**Calculated Young's modulus, bulk modulus, transverse speed of sound and Poisson's ratio, crystals that contain silicon**

Calculated values of Young's modulus, bulk modulus, transverse speed of sound and Poisson's ratio for 12 crystals that contain silicon are given below. All runs used MACE-MPA-0 in MACE.

```
crystal	Young's modulus (GPa)	bulk modulus (GPa)	transverse speed of sound (km/s)	Poisson's ratio
HfMoSi4 (P4/mmm)	311.03	178.92	4.2	0.210
La2NiSiO6 (P4/mmm)	271.16	188.10	4.0	0.260
PtIr3Si2Ge2 (Pm)	212.29	195.67	2.5	0.319
LuSiO (R-3m)	200.31	136.28	3.3	0.255
Ta5SiC6 (P31m)	172.29	212.98	2.4	0.365
Zr2HfNiSi4 (Pm)	142.62	128.68	2.8	0.315
SiGeSN2 (Cm)	130.72	84.51	3.8	0.242
Pd6SiGe2 (P3)	114.62	147.27	2.1	0.370
Si2Ge (I-4m2)	112.70	78.26	3.7	0.260
SiGeSn4N8 (Pm)	105.98	139.44	2.7	0.373
Pt5RuSiGe2 (Pm)	99.62	172.88	1.5	0.404
Si5GePb2 (Cm)	42.67	49.91	1.7	0.357
```

A higher Young's modulus tended to go with a higher transverse speed of sound in this table. One case ran the other way: PtIr3Si2Ge2, with the higher Young's modulus (212.29 GPa against 130.72 GPa for SiGeSN2), had a transverse speed of sound of 2.5 km/s, lower than the 3.8 km/s of SiGeSN2. Although the Young's modulus was almost equal for Pd6SiGe2 and Si2Ge (114.62 GPa, 112.70 GPa), the transverse speed of sound was 2.1 km/s for Pd6SiGe2 and 3.7 km/s for Si2Ge. For the 7 crystals that contain germanium, the mean Young's modulus came to 116.94 GPa. For the remaining crystals it came to 219.48 GPa. The Young's modulus was highest for HfMoSi4 (311.03 GPa) and lowest for Si5GePb2 (42.67 GPa).

Calculations like these do not tell whether a crystal can be made. Some of the crystals listed exist only on paper.